Band gap and surface energy of films with (11-20) faces

The table below gives band gap and surface energy for 14 films with (11-20) faces. All values were obtained from PBE calculations carried out in GPAW 26.7.0.

| crystal | crystal structure | film | band gap (eV) | surface energy (J/m²) |
|---|---|---|---|---|
| SrCaTeS(11-20) | R3m | 8.8 Å | 2.013 | 0.599 |
| ZnHgSeS(11-20) | R3m | 4.1 Å | 1.721 | 0.170 |
| CdHgS2(11-20) | R3m | 4.2 Å | 1.617 | 0.202 |
| Ga3AlAs4(11-20) | P3m1 | 8.1 Å | 1.429 | 0.511 |
| ZnSiN2(11-20) | R3m | 7.7 Å | 1.214 | 1.023 |
| Zn2CdO3(11-20) | P3m1 | 8.4 Å | 0.881 | 0.663 |
| SnGeSiC(11-20) | R3m | 3.8 Å | 0.833 | 0.778 |
| CaAl2Ge2(11-20) | P-3m1 | 4.2 Å | 0.779 | 0.752 |
| SrMg2Bi2(11-20) | P-3m1 | 7.3 Å | 0.530 | 0.519 |
| Ir(11-20) | hcp | 4.1 Å | 0.000 | 2.766 |
| MgB2(11-20) | P6/mmm | 6.2 Å | 0.000 | 2.331 |
| ZrHf(11-20) | WC type | 4.8 Å | 0.000 | 1.729 |
| TaPbSe2(11-20) | P-6m2 | 5.2 Å | 0.000 | 0.780 |
| TiCu(11-20) | WC type | 8.1 Å | 0.000 | 1.505 |

Among these crystals, Ir(11-20) has the highest surface energy, 2.766 J/m², and ZnHgSeS(11-20) the lowest, 0.170 J/m². A higher surface energy is mostly accompanied by a smaller band gap in this set, though not in every case. Compared with SrMg2Bi2(11-20), ZnSiN2(11-20) has a higher surface energy (1.023 J/m² versus 0.519 J/m²) but a band gap that is larger (1.214 eV versus 0.530 eV), contrary to the general tendency. The tendency likewise fails for SrCaTeS(11-20) and CdHgS2(11-20). At 0.599 J/m², the surface energy of SrCaTeS(11-20) is higher than the 0.202 J/m² of CdHgS2(11-20), while its band gap, at 2.013 eV, is larger than that of CdHgS2(11-20) (1.617 eV). SnGeSiC(11-20) and TaPbSe2(11-20) have nearly the same surface energy, 0.778 J/m² and 0.780 J/m², but clearly different band gaps, 0.833 eV and 0.000 eV.